## Crystals of two elements: shear modulus, elastic constant C33, Debye temperature and mean nearest-neighbour distance

We calculated the shear modulus, elastic constant C33, Debye temperature and mean nearest-neighbour distance of 9 crystals of two elements. The method was PBEsol. The program was VASP 6.6.1. The results are collected in the table below.

```
crystal  structure  shear modulus (GPa)  C33 (GPa)  elastic Debye temperature (K)  mean nearest-neighbour distance (Å)
Mn3N         P-6m2               214.41        746                            808                                 2.05
NbW4        I4/mmm               139.92        501                            376                                 2.74
NbP2        I4/mmm               118.72        469                            602                                 2.65
ZrOs2     P6_3/mmc                97.43        424                            326                                 2.70
CuRu3       P4/mmm               138.54        343                            486                                 2.62
SiSn     NiAs type                25.26        124                            255                                 2.81
LiC       I4_1/acd                26.73         79                            647                                 1.72
BaSi2        P-3m1                38.09         76                            335                                 2.70
Sr2Bi       I4/mmm                19.72         74                            184                                 3.40
```

Let us start with the Debye temperature. Mn3N has the highest Debye temperature in the table, at 808 K. Sr2Bi has the lowest, at 184 K. A pattern appears when we sort by mean nearest-neighbour distance. As the mean nearest-neighbour distance becomes larger, the Debye temperature mostly becomes lower. Some crystals may break the pattern. Here is one exception. The mean nearest-neighbour distance of NbW4 is 2.74 Å, and that of ZrOs2 is 2.70 Å. So NbW4 has the larger mean nearest-neighbour distance. But the Debye temperature of NbW4 is higher: 376 K, compared with 326 K for ZrOs2.